We calculated the net spin moment per atom, volume per atom and formation energy of 7 crystals that contain nickel with PBE, using VASP 6.6.1, and the results are listed below.

\begin{tabular}{lrrrr}
\hline
crystal & structure & net moment per atom (μB) & volume per atom (Å³) & formation energy (eV/atom) \\
\hline
Ta2NiSnO8 & C2/m & 0.17 & 14.1 & -2.043 \\
HfNi6Si6 & P6/mmm & 0.00 & 12.3 & -0.544 \\
MnNi6Se8 & Fm-3m & 0.18 & 16.7 & -0.205 \\
Ni21Pb2B6 & Fm-3m & 0.02 & 10.4 & -0.185 \\
Mn6Ni2CN & P4/mmm & 1.71 & 11.3 & -0.072 \\
Co2NiRh & Pmm2 & 1.23 & 11.9 & 0.024 \\
Ni5Pd3 & I4/mmm & 0.58 & 12.7 & 0.042 \\
\hline
\end{tabular}

Crystals with a larger net spin moment per atom tend to have a higher formation energy as well, though not in every case. An example that breaks the pattern: Mn6Ni2CN (net spin moment per atom 1.71 μB, formation energy -0.072 eV/atom) and Ni5Pd3 (net spin moment per atom 0.58 μB, formation energy 0.042 eV/atom). Although the net spin moment per atom of Mn6Ni2CN is larger, its formation energy is lower. The formation energy ranges from -2.043 eV/atom for Ta2NiSnO8 up to 0.042 eV/atom for Ni5Pd3.